**Calculated work function, mean nearest-neighbour distance and density of states near the Fermi level for films with (010) faces**

This table covers 15 films with (010) faces. Their work function, mean nearest-neighbour distance and density of states near the Fermi level come from r2SCAN calculations run in the unnamed code.

| crystal | crystal structure | film | work function (eV) | mean nearest-neighbour distance (Å) | DOS within 0.2 eV of the Fermi level (states/eV per atom) |
|---|---|---|---|---|---|
| CaSb2(010) | P2_1/m | 4.3 Å | 4.4 | 2.9533 | 0.96 |
| TaW(010) | Cmmm | 6.9 Å | 4.9 | 2.7449 | 0.88 |
| Y2AlRe2Sb(010) | Amm2 | 8.4 Å | 4.1 | 2.6852 | 0.54 |
| WMo(010) | Cmmm | 13.5 Å | 4.7 | 2.6834 | 0.60 |
| TiTaNb2Ru4(010) | – | 12 Å, Ti at the surface | 3.6 | 2.6232 | 0.98 |
| Zr3PtRuW2Si2(010) | – | 12 Å, Pt at the surface | 4.2 | 2.5897 | 0.64 |
| Al2Cu2Sn(010) | – | 9 Å, Sn at the surface | 4.3 | 2.5551 | 0.37 |
| ZrTiSi2(010) | Pmc2_1 | 10.3 Å | 3.8 | 2.5147 | 0.66 |
| HfCoNiSi2(010) | C2/m | 7.4 Å | 4.7 | 2.3140 | 0.84 |
| Cd5HgO6(010) | C2/m | 10.0 Å | 4.9 | 2.2801 | 0.19 |
| CoPtSi2(010) | – | 12 Å, Pt at the surface | 4.7 | 2.2751 | 0.29 |
| Ti2SiC(010) | Pmc2_1 | 9.4 Å | 4.3 | 2.1856 | 0.57 |
| HfTaNbC3(010) | Imm2 | 4.5 Å | 3.1 | 2.1637 | 0.37 |
| HfNbO4(010) | Pmmn | 3.6 Å | 3.3 | 1.9732 | 0.19 |
| AlWO4(010) | P2_1/c | 4.5 Å | 4.7 | 1.8054 | 0.18 |

Crystals with a higher density of states near the Fermi level mostly have a larger mean nearest-neighbour distance as well. Compare HfCoNiSi2(010) with Y2AlRe2Sb(010): the density of states near the Fermi level is 0.84 states/eV per atom against 0.54 states/eV per atom, while the mean nearest-neighbour distance is 2.3140 Å against 2.6852 Å, so HfCoNiSi2(010) has the smaller mean nearest-neighbour distance despite the higher density of states near the Fermi level. HfTaNbC3(010) is a further exception. Its density of states near the Fermi level is higher than that of Cd5HgO6(010) (0.37 states/eV per atom against 0.19 states/eV per atom), yet its mean nearest-neighbour distance is smaller than that of Cd5HgO6(010) (2.1637 Å against 2.2801 Å). The density of states near the Fermi level ranges from 0.18 states/eV per atom for AlWO4(010) to 0.98 states/eV per atom for TiTaNb2Ru4(010). A mean density of states near the Fermi level of 0.19 states/eV per atom holds for the 3 crystals that contain oxygen. The remaining ones average 0.64 states/eV per atom.